Calculated with EAM in LAMMPS, the Young's modulus and elastic constant C44 of 15 crystals that contain palladium are collected in the table below.

```
crystal     structure  Young's modulus (GPa)  C44 (GPa)
Fe3Pd           Fm-3m                    178      100.2
PdPt3            R-3m                    177       56.0
Ni3PdPt4         P4mm                    172       90.2
Fe3Pd4Pt       P4/mmm                    166       90.8
CoNi4Pd2Pt       P4mm                    164       91.7
CoNi2Pd           R3m                    160       53.6
Co2NiPd          R-3m                    154       50.5
Fe3Co10Pd        P3m1                    144       53.0
CoNi2Pd2         I4mm                    143       82.7
CoNi3Pd4         R-3m                    143       47.5
NiPd           P4/mmm                    134       79.2
Ni2Pd           P-6m2                    133       38.5
Fe2CoPd           R3m                    131       44.3
Fe4Ni2PdPt     P4/mmm                    127       82.8
Au3Pd           P-6m2                     91       25.4
```

Where the elastic constant C44 is higher, the Young's modulus is usually higher too. Fe4Ni2PdPt and Co2NiPd run against this tendency: Fe4Ni2PdPt has the higher elastic constant C44 (82.8 GPa against 50.5 GPa), yet its Young's modulus is lower, 127 GPa against 154 GPa. Another case runs against the trend. CoNi4Pd2Pt has a higher elastic constant C44 than PdPt3, 91.7 GPa against 56.0 GPa, but its Young's modulus of 164 GPa is lower than the 177 GPa of PdPt3.